Below are 8 crystals of space group R-3m that contain oxygen with their band gap and lattice parameter c. All values were calculated with PBE+D3(BJ) using SIESTA. As usual with PBE+D3(BJ), the calculated band gaps are likely smaller than measured ones.

| crystal | band gap (eV) | c (Å) |
|---|---|---|
| Mg2Al3GaO8 | 4.32 | 14.359 |
| Ba2SO | 2.11 | 20.887 |
| MgCdO2 | 1.38 | 15.718 |
| Zn2Al3GaO8 | 3.58 | 14.343 |
| InAgO2 | 0.19 | 19.164 |
| MgZnO2 | 2.61 | 14.678 |
| AgBiO2 | 0.92 | 19.351 |
| InCuO2 | 0.22 | 17.546 |

There is a general tendency here: the lattice parameter c is mostly smaller where the band gap is larger. Not every pair fits. The band gap of Ba2SO is larger than that of InCuO2 (2.11 eV against 0.22 eV), and still the lattice parameter c of Ba2SO is larger (20.887 Å against 17.546 Å).